This table covers 9 crystals that contain tellurium. Its columns give the minimum direct gaps. The numbers come from G0W0@PBE calculations run in VASP. Before these calculations, the structures were relaxed. The method used for that step was PBEsol. The mean atomic mass was not computed by the program. It is simply worked out from the formula.

| crystal | structure | mean atomic mass (u) | minimum direct gap (eV) |
|---|---|---|---|
| CsLiTe | P4/nmm | 89.1 | 3.5 |
| OsSnTe | Pmn2_1 | 145.5 | 1.1 |
| KAlTe2 | I4/mcm | 80.3 | 2.8 |
| BeTe | wurtzite | 68.3 | 3.8 |
| Cs2TeCl6 | Fm-3m | 67.3 | 4.5 |
| MoTeO6 | P4mm | 39.9 | 2.8 |
| KNaGa2Te4 | I422 | 89.0 | 1.4 |
| SnPbTeSe | R3m | 133.1 | 0.2 |
| MgPbTeSe | P3m1 | 109.5 | 1.9 |

Let us start with the minimum direct gap. Cs2TeCl6 has the largest minimum direct gap in the table, at 4.5 eV. SnPbTeSe has the smallest, at 0.2 eV. There is a tendency in the table. Crystals with a larger minimum direct gap generally show a lower mean atomic mass. It holds for most crystals, but not necessarily for all. The trend has exceptions, and BeTe and MoTeO6 are one example. BeTe has a larger minimum direct gap than MoTeO6 (3.8 eV versus 2.8 eV). Still, the mean atomic mass of BeTe is higher (68.3 u versus 39.9 u).